Calculated change in volume per atom, distance to the site's neighbours and density of states near the Fermi level of point defects in crystals that contain molybdenum

The values below are calculated, not measured. They give the change in volume per atom, distance to the site's neighbours and density of states near the Fermi level of 15 point defects in crystals that contain molybdenum, from PBEsol runs in VASP.

```
crystal	crystal structure	defect	change in volume (%)	mean distance to neighbours (Å)	DOS within 0.4 eV of the Fermi level (states/eV per atom)
Mo3Sb7	Im-3m	3.57% Sn	0.1	2.945	0.9
MoSi	P2_13	25% Bi	10.9	2.941	0.6
Mo3Si	Pm-3n	4.17% W	0.2	2.828	0.5
Al4RuMo	Cmmm	Si-doped, cell of 36 atoms	-0.4	2.825	0.8
TaWMo2Si8	Pmmm	12.5% In	5.6	2.771	0.3
IrMo3	Pm-3n	Ru-doped, cell of 32 atoms	-0.1	2.755	1.1
MoGe2	Pnma	12.5% Si	-1.2	2.746	0.1
TaNbMoP3	R3	Te-doped, cell of 24 atoms	3.0	2.639	0.4
AlNiCuMo	Pmmm	12.5% Ga	0.0	2.635	1.0
ZrMoN2	P-6	11.1% Pb	1.4	2.351	0.3
Zr3MoC4	R-3m	25% B	2.1	2.318	0.3
TaMoCN	P-6m2	25% B	1.2	2.285	0.5
Cr3MoB4	Amm2	16.7% W	3.2	2.277	0.6
Re3MoO12	Pmmm	Ta-doped, cell of 32 atoms	1.4	1.952	0.2
MoSi3C4	P3m1	B-doped, cell of 32 atoms	1.3	1.929	0.2
```

The change in volume per atom ranges from -1.2 % for MoGe2 with 12.5% Si to 10.9 % for MoSi with 25% Bi. The density of states near the Fermi level does not follow the change in volume per atom in any clear way here. Split the table in two. The 4 crystals that contain silicon have a mean change in volume per atom of 4.5 %. The remaining ones average 1.0 %.